**Crystals of space group Cm that contain antimony: Debye temperature, longitudinal speed of sound and density**

For 8 crystals of space group Cm that contain antimony, unnamed-code calculations at the r2SCAN level give the Debye temperature, longitudinal speed of sound and density shown below.

```
crystal       elastic Debye temperature (K)  longitudinal speed of sound (km/s)  density (g/cm³)
In6SbAs4P                             244.2                                 4.1             5.44
AlGaInSb3                             251.3                                 4.2             5.14
In4SbAsP2                             254.2                                 4.3             5.20
Al3In3SbAs4P                          305.3                                 4.9             4.66
Al2B4Sb2As3P                          506.2                                 6.6             4.61
AlB2SbAsP                             528.1                                 6.8             4.36
Al2B4Sb2AsP3                          559.1                                 7.2             4.10
B4SbAsP2                              736.6                                 8.3             4.58
```

Density ranges from 4.10 g/cm³ for Al2B4Sb2AsP3 to 5.44 g/cm³ for In6SbAs4P. Crystals with a higher longitudinal speed of sound mostly have a lower density. Compare In4SbAsP2 with AlGaInSb3. With 4.3 km/s, In4SbAsP2 has the higher longitudinal speed of sound (against 4.2 km/s), yet its density of 5.20 g/cm³ is higher than the 5.14 g/cm³ of AlGaInSb3. The 4 crystals that contain indium have a mean density of 5.11 g/cm³. The others average 4.41 g/cm³.